The following values of band gap, electron affinity and ionisation energy were calculated for 11 sheets that contain sulfur with r2SCAN+rVV10, using VASP. Structural relaxation preceded these calculations and was carried out with PBE+D3(BJ).

```
crystal                      form  band gap (eV)  electron affinity (eV)  ionisation energy (eV)
ZrSnS4                   4 layers            0.3                   6.463                   6.770
ZrSnSe2S2                2 layers            0.0                   6.382                   6.411
TiSn2S6                  2 layers            0.8                   5.922                   6.706
GeSnS4               single layer            1.2                   5.568                   6.800
ZrS2          parallel, S over Zr            1.2                   5.479                   6.700
SnS2       turned 180°, S over Sn            1.7                   5.332                   7.060
PtS2                     2 layers            0.9                   4.853                   5.762
TaReS4               single layer            1.4                   4.465                   5.900
WS2                      3 layers            1.3                   4.072                   5.315
GeS2                 single layer            1.8                   4.055                   5.882
Sb2S2IBr                 2 layers            1.9                   3.944                   5.876
```

The electron affinity is mostly larger where the ionisation energy is higher, though not in every case. SnS2 and ZrSnSe2S2 run against this tendency: SnS2 has the higher ionisation energy (7.060 eV against 6.411 eV), yet its electron affinity is smaller (5.332 eV against 6.382 eV). Averaged over the 5 crystals that contain tin, the ionisation energy is 6.749 eV, against 5.906 eV for the rest.